**Calculated defect formation energy, outward shift of the neighbours and maximum shift of a host atom for point defects in crystals that contain sulfur**

The table gives defect formation energy, outward shift of the neighbours and maximum shift of a host atom for 8 point defects in crystals that contain sulfur, calculated with MACE-MPA-0 in MACE 0.3.16.

| crystal | crystal structure | defect | defect formation energy (eV) | mean outward shift of neighbours (Å) | max. shift of a host atom (Å) |
|---|---|---|---|---|---|
| ZrPbS2F2 | – | Pb-on-Zr antisite, sheet, cell of 24 atoms | 2.896 | 0.54 | 1.936 |
| Be4Se3S | P-43m | Be vacancy, cell of 63 atoms | 2.542 | 0.02 | 0.154 |
| NaBiSeS | R3m | Na vacancy, cell of 27 atoms | 1.856 | 0.09 | 0.145 |
| Fe2S3 | R-3c | Fe vacancy, cell of 29 atoms | 1.581 | -0.01 | 0.132 |
| CdHgSeS | Pmm2 | Se-on-Hg antisite, cell of 32 atoms | 1.488 | 0.01 | 0.279 |
| Ga2SeS | – | S-on-Se antisite, sheet, cell of 48 atoms | -0.118 | 0.03 | 0.095 |
| Cu2ZnSnS4 | I-4 | Zn-on-Sn antisite, cell of 32 atoms | -0.141 | -0.10 | 0.107 |
| Mo3Se2S4 | – | S-on-Se antisite (site 2 of 2), sheet, cell of 27 atoms | -0.290 | 0.00 | 0.040 |

Maximum shift of a host atom and defect formation energy tend to rise together in this table. An exception is the Se-on-Hg antisite in CdHgSeS. Its maximum shift of a host atom, 0.279 Å, is larger than that of the Na vacancy in NaBiSeS, 0.145 Å, but its defect formation energy, 1.488 eV, is lower than the 1.856 eV of the Na vacancy in NaBiSeS. Defect formation energy ranges from -0.290 eV for the S-on-Se antisite in Mo3Se2S4 to 2.896 eV for the Pb-on-Zr antisite in ZrPbS2F2. Defect energies are for neutral defects, with atoms exchanged with the pure elements.